The table lists the Fermi velocity, formation energy and density of 16 crystals of space group P4/mmm, calculated with PBEsol in CP2K. Mean atomic mass is determined by the formula and was not computed.

```
crystal,mean Fermi velocity (×10⁵ m/s),formation energy (eV/atom),mean atomic mass (u),density (g/cm³)
NaAs,11.07,-0.2245,49,4.06
NaSb,11.01,-0.3133,72,4.63
ScAlAs2,5.87,-0.7462,55,4.68
Mg2ZnPd,10.62,-0.3840,55,5.57
NbVMo2,6.95,-0.0922,84,9.08
GaBiN2,7.62,0.6312,77,9.08
TaNiSi2,4.11,-0.3121,74,9.29
NiWSi2,4.76,-0.1590,75,9.80
V3Re,4.06,-0.2549,85,10.64
AlW,7.83,0.1266,105,11.48
AuSn,12.02,-0.0281,158,12.00
NbCo2Pt,3.20,-0.3846,101,13.05
HfTaNi2,3.61,-0.3256,119,13.36
HfTaCN,9.63,-1.2985,96,14.38
NbRhIr2,6.12,-0.5932,145,16.58
TaAu,6.43,-0.1316,189,18.51
```

A higher density is mostly accompanied by a higher mean atomic mass. For HfTaCN and AuSn the trend does not hold: HfTaCN has the higher density (14.38 g/cm³, 12.00 g/cm³ for AuSn), and its mean atomic mass of 96 u is lower than the 158 u of AuSn.

Density is the mean atomic mass divided by the volume per atom. For AuSn the volume per atom is 21.8 Å³, against 11.1 Å³ for HfTaCN, which makes AuSn less dense despite its heavier atoms. The highest density is found for TaAu, the lowest density for NaAs. Averaged over the 4 crystals that contain tantalum, the density is 13.88 g/cm³. The other crystals average 9.22 g/cm³.